### Mean nearest-neighbour distance and surface energy of films with (110) faces

Here are the mean nearest-neighbour distance and surface energy I got for 12 films with (110) faces. All values were calculated in GPAW with PBE.

| crystal | crystal structure | film | mean nearest-neighbour distance (Å) | surface energy (J/m²) |
|---|---|---|---|---|
| SrTe(110) | rock salt | 4.8 Å | 3.176 | 0.464 |
| AgAu(110) | P4/mmm | 10.3 Å | 2.903 | 0.867 |
| Au(110) | fcc | 13.3 Å | 2.889 | 0.893 |
| CaSe(110) | rock salt | 8.4 Å | 2.863 | 0.752 |
| YPtBi(110) | half-Heusler | 9.5 Å | 2.816 | 0.985 |
| Cu(110) | fcc | 19.3 Å | 2.538 | 1.514 |
| NbP(110) | I4_1md | 4.7 Å | 2.498 | 1.993 |
| TiPtSi(110) | half-Heusler | 10.4 Å | 2.495 | 2.058 |
| NiPtSiGe(110) | P4mm | 7.1 Å | 2.441 | 0.720 |
| AgGaS2(110) | I-42d | 8.2 Å | 2.333 | 0.343 |
| GeSe2(110) | I-42d | 6.4 Å | 2.318 | 0.378 |
| SiO2(110) | C222_1 | 13.1 Å | 1.603 | 1.722 |

There was no clear trend between the mean nearest-neighbour distance and the surface energy in this set.